Table: density and band gap for crystals that contain fluorine

Here are the calculated density and band gap for 13 crystals that contain fluorine, obtained with PBE in CP2K.

\begin{tabular}{lrr}
\hline
crystal & density (g/cm³) & band gap (eV) \\
\hline
RbWAs2F (P4/mmm) & 6.55 & 0.0 \\
TiCdH3F3 (Pmmm) & 2.89 & 0.0 \\
Li2F (CdI2 type) & 1.48 & 0.0 \\
BaSnO2F2 (R3m) & 5.70 & 1.1 \\
LiAgF2 (Pmn2\_1) & 4.65 & 1.2 \\
Ca2NF (P-3m1) & 2.91 & 1.6 \\
ZnCdF4 (I4\_1/amd) & 5.63 & 2.9 \\
CsPbF3 (I4/mcm) & 5.68 & 3.1 \\
CsCdF3 (cubic perovskite) & 5.24 & 3.2 \\
Cs2ScInF6 (Fm-3m) & 4.19 & 4.2 \\
Sc2InF9 (Cmmm) & 2.98 & 5.2 \\
LiNbF6 (R-3) & 2.79 & 5.2 \\
CaF2 (rutile) & 2.61 & 6.6 \\
\hline
\end{tabular}

In this table the density and the band gap show no clear relation. Averaged over the 3 crystals that contain lithium, the density is 2.97 g/cm³, against 4.44 g/cm³ for the rest. The density is highest for RbWAs2F (6.55 g/cm³) and lowest for Li2F (1.48 g/cm³).